### Distance to the site's neighbours and change in volume per atom across point defects in crystals that contain molybdenum

The table below lists the distance to the site's neighbours and change in volume per atom of 13 point defects in crystals that contain molybdenum, all calculated with PBE+D3(BJ) in GPAW.

| crystal | crystal structure | defect | mean distance to neighbours (Å) | change in volume (%) |
|---|---|---|---|---|
| MoS2 | P6_3/mmc | 25% I | 2.839 | 10.7 |
| ReMo3Se4S4 | Pm | 25% Br | 2.855 | 4.7 |
| WMoTe2S2 | P3m1 | 25% Sb | 2.821 | 3.2 |
| WMo3S8 | P-6m2 | Sb-doped, cell of 48 atoms | 2.513 | 1.6 |
| Mo2SeS3 | P3m1 | Sb-doped, cell of 24 atoms | 2.773 | 0.9 |
| Mo2TeSe2S | P-3m1 | Sb-doped, cell of 36 atoms | 2.731 | 0.1 |
| ReMo3S8 | Pmm2 | 6.25% Cl | 2.499 | 0.0 |
| MoSnS4 | P-6m2 | In-doped, cell of 24 atoms | 2.571 | 0.0 |
| WMoTe4 | Pm | Sb-doped, cell of 24 atoms | 2.751 | -1.2 |
| TaMoSe4 | P-6m2 | W-doped, cell of 24 atoms | 2.545 | -1.2 |
| MoTeS | P6_3mc | 12.5% N | 2.001 | -1.2 |
| ReWMo2S8 | Pmm2 | 6.25% P | 2.437 | -1.6 |
| MoSeS | P-6m2 | 25% N | 2.055 | -4.4 |

Of all the entries, MoTeS with 12.5% N has the smallest distance to the site's neighbours (2.001 Å), while ReMo3Se4S4 with 25% Br has the largest (2.855 Å). On the whole, change in volume per atom and distance to the site's neighbours rise together here. Where the change in volume per atom is larger, the distance to the site's neighbours is usually larger as well. For Sb-doped WMo3S8 and Sb-doped WMoTe4, the change in volume per atom is 1.6 % and -1.2 %, and the distance to the site's neighbours is 2.513 Å and 2.751 Å. Here the crystal with the larger change in volume per atom has the smaller distance to the site's neighbours, against the tendency.